The table lists the band gaps of 9 crystals that contain arsenic, calculated with PBEsol in ABINIT 10.8.3. Structural relaxation had been done separately, with PBE. The mean atomic mass was derived from the formula rather than computed.

| crystal | structure | band gap (eV) | mean atomic mass (u) |
|---|---|---|---|
| Al4AsP3 | Amm2 | 1.22 | 34 |
| Al3AsP2 | Imm2 | 1.36 | 36 |
| Al2SbAs | P3m1 | 0.22 | 63 |
| Ga5InAs3P3 | P3m1 | 0.38 | 65 |
| AlIn4AsP4 | Imm2 | 0.47 | 69 |
| In4AsP2N | R3m | 0.00 | 76 |
| In3AsP2 | P3m1 | 0.00 | 80 |
| Ga8Sb7As | F-43m | 0.00 | 93 |
| In5Sb3As2 | I-4m2 | 0.00 | 109 |

Averaged over the 4 crystals that contain aluminium, the band gap was 0.82 eV, compared with 0.08 eV for the others. On the whole, the band gap fell as the mean atomic mass rose, though not in every case. A counterexample was AlIn4AsP4 compared with Al2SbAs. Its mean atomic mass of 69 u exceeded the 63 u of Al2SbAs, but its band gap of 0.47 eV was larger than the 0.22 eV of Al2SbAs.